This brief covers 7 films that contain selenium. For each, it gives minimum direct gap, electron affinity and ionisation energy. The values come from PBE+D3(BJ) calculations run in GPAW 26.7.0. Before these calculations, each structure was relaxed with r2SCAN.

| crystal | crystal structure | film | minimum direct gap (eV) | electron affinity (eV) | ionisation energy (eV) |
|---|---|---|---|---|---|
| MgSe(110) | zinc blende | 6.3 Å | 2.8 | 3.317 | 5.9 |
| CdSe(10-10) | wurtzite | 15.2 Å | 1.1 | 4.617 | 5.7 |
| TlCuSe2(110) | I-42d | 6.2 Å | 0.2 | 4.701 | 4.9 |
| BeSe(110) | zinc blende | 20.1 Å | 4.2 | 1.659 | 5.8 |
| Na4SeS(101) | P4/mmm | 15.3 Å | 2.3 | 1.733 | 4.0 |
| MgCdSe2(11-20) | R3m | 8.6 Å | 2.0 | 4.002 | 6.0 |
| Zn2CdSeS2(11-20) | P3m1 | 7.9 Å | 1.9 | 3.956 | 5.9 |

The trend is negative. A larger electron affinity usually comes with a smaller minimum direct gap. MgSe(110) and Na4SeS(101) form an exception. MgSe(110) has a larger electron affinity (3.317 eV against 1.733 eV). Its minimum direct gap is larger all the same (2.8 eV against 2.3 eV). The minimum direct gap spans from 0.2 eV for TlCuSe2(110) to 4.2 eV for BeSe(110).